For 10 crystals of space group P-4m2 that contain platinum, the table gives elastic constant C33, formation energy, elastic constant C11 and elastic constant C44 as calculated with PET-OMat-S in UPET.

```json
[
  {"crystal": "FeNi3PtIr3", "C33 (GPa)": 295, "formation energy (eV/atom)": -0.0077, "C11 (GPa)": 308.8, "C44 (GPa)": 139},
  {"crystal": "Mn3Co3Pt2", "C33 (GPa)": 210, "formation energy (eV/atom)": -0.0886, "C11 (GPa)": 212.8, "C44 (GPa)": 113},
  {"crystal": "Mn3Fe3Pt2", "C33 (GPa)": 149, "formation energy (eV/atom)": -0.0951, "C11 (GPa)": 174.4, "C44 (GPa)": 110},
  {"crystal": "FeNi3Pt4", "C33 (GPa)": 313, "formation energy (eV/atom)": -0.1319, "C11 (GPa)": 270.1, "C44 (GPa)": 102},
  {"crystal": "Mn3FeNi3Pt", "C33 (GPa)": 140, "formation energy (eV/atom)": -0.0778, "C11 (GPa)": 184.9, "C44 (GPa)": 95},
  {"crystal": "Mn3Fe2Pt3", "C33 (GPa)": 149, "formation energy (eV/atom)": -0.1535, "C11 (GPa)": 165.2, "C44 (GPa)": 95},
  {"crystal": "MnCoPd3Pt3", "C33 (GPa)": 228, "formation energy (eV/atom)": -0.1605, "C11 (GPa)": 225.6, "C44 (GPa)": 93},
  {"crystal": "Zr4Hf2Ni3Pt3Ge6", "C33 (GPa)": 225, "formation energy (eV/atom)": -0.8617, "C11 (GPa)": 218.9, "C44 (GPa)": 73},
  {"crystal": "Ta6AlPt", "C33 (GPa)": 331, "formation energy (eV/atom)": -0.3004, "C11 (GPa)": 327.1, "C44 (GPa)": 56},
  {"crystal": "TiPt2Mo5", "C33 (GPa)": 373, "formation energy (eV/atom)": -0.2413, "C11 (GPa)": 375.9, "C44 (GPa)": 51}
]
```

With -0.0077 eV/atom, FeNi3PtIr3 has the highest formation energy in the table, while Zr4Hf2Ni3Pt3Ge6 has the lowest, -0.8617 eV/atom. Crystals with a higher formation energy mostly have a higher elastic constant C44 as well, though not without exceptions. Mn3FeNi3Pt runs against this: its formation energy is higher than that of Mn3Fe3Pt2 (-0.0778 eV/atom against -0.0951 eV/atom), yet its elastic constant C44, 95 GPa, is lower than the 110 GPa of Mn3Fe3Pt2. The same kind of exception occurs for TiPt2Mo5 against Zr4Hf2Ni3Pt3Ge6. With -0.2413 eV/atom, TiPt2Mo5 has the higher formation energy of the two (-0.8617 eV/atom for Zr4Hf2Ni3Pt3Ge6), while its elastic constant C44 of 51 GPa is lower than the 73 GPa of Zr4Hf2Ni3Pt3Ge6. Taking the 5 crystals that contain iron as one group, their mean formation energy is -0.0932 eV/atom, against -0.3305 eV/atom for the rest.